## Volume per atom, formation energy and effective electron mass of crystals of three elements

The table lists the volume per atom, formation energy and effective electron mass of 9 crystals of three elements, calculated with PBEsol in VASP.

```
crystal,structure,volume per atom (Å³),formation energy (eV/atom),electron mass (mₑ)
Ag2CO3,P2_1/m,12.306,-0.784,0.8
ZrHfO4,P-4m2,10.943,-3.592,0.8
Y4GaN5,R3m,16.590,-1.282,0.2
Mg6Se5S,Cm,25.500,-1.251,0.2
TaInO4,Cmmm,12.383,-2.396,0.6
Zn7Se3S4,R3m,20.568,-0.737,0.1
Na4LiF5,R-3m,11.499,-2.743,0.6
K4I3Cl,Pm-3m,40.583,-1.678,0.3
Zn6Se5S,Cm,21.866,-0.682,0.1
```

As a rule, a higher formation energy goes with a smaller effective electron mass in this table. One exception: Ag2CO3 has a higher formation energy than K4I3Cl (-0.784 eV/atom against -1.678 eV/atom), while its effective electron mass is larger (0.8 mₑ against 0.3 mₑ).